Calculated entropy at 298 K, elastic constant C11 and minimum direct gap of crystals that contain copper

The table lists 9 crystals that contain copper with their entropy at 298 K, elastic constant C11 and minimum direct gap. All values were calculated with PBEsol in Quantum ESPRESSO 7.5.

```json
[
  {"crystal": "AlCuTe2 (I-42d)", "entropy at 298 K (J/(K·mol of atoms))": 37, "C11 (GPa)": 80.1, "minimum direct gap (eV)": 1.1},
  {"crystal": "NbCu3S4 (P-43m)", "entropy at 298 K (J/(K·mol of atoms))": 29, "C11 (GPa)": 108.8, "minimum direct gap (eV)": 2.1},
  {"crystal": "BaCuSF (P4/nmm)", "entropy at 298 K (J/(K·mol of atoms))": 35, "C11 (GPa)": 120.3, "minimum direct gap (eV)": 1.5},
  {"crystal": "BaCu2Se2 (I4/mmm)", "entropy at 298 K (J/(K·mol of atoms))": 44, "C11 (GPa)": 123.5, "minimum direct gap (eV)": 0.2},
  {"crystal": "YCuO2 (R-3m)", "entropy at 298 K (J/(K·mol of atoms))": 25, "C11 (GPa)": 190.0, "minimum direct gap (eV)": 2.6},
  {"crystal": "YCuO2 (P6_3/mmc)", "entropy at 298 K (J/(K·mol of atoms))": 25, "C11 (GPa)": 191.3, "minimum direct gap (eV)": 2.7},
  {"crystal": "CuRhO2 (R-3m)", "entropy at 298 K (J/(K·mol of atoms))": 20, "C11 (GPa)": 235.4, "minimum direct gap (eV)": 1.0},
  {"crystal": "GaCuO2 (R-3m)", "entropy at 298 K (J/(K·mol of atoms))": 21, "C11 (GPa)": 245.9, "minimum direct gap (eV)": 1.7},
  {"crystal": "CuPN2 (I-42d)", "entropy at 298 K (J/(K·mol of atoms))": 16, "C11 (GPa)": 316.8, "minimum direct gap (eV)": 2.0}
]
```

BaCu2Se2 has the highest entropy at 298 K in the table, 44 J/(K·mol of atoms). CuPN2 has the lowest, 16 J/(K·mol of atoms). The table shows a trend. When the entropy at 298 K is higher, the elastic constant C11 is mostly lower. NbCu3S4 and BaCu2Se2 are a counterexample. With 44 J/(K·mol of atoms) against 29 J/(K·mol of atoms), BaCu2Se2 has the higher entropy at 298 K. But its elastic constant C11 is higher: 123.5 GPa, against 108.8 GPa for NbCu3S4. Of the crystals here, 4 contain oxygen. For them the mean entropy at 298 K is 23 J/(K·mol of atoms), against 32 J/(K·mol of atoms) for the others.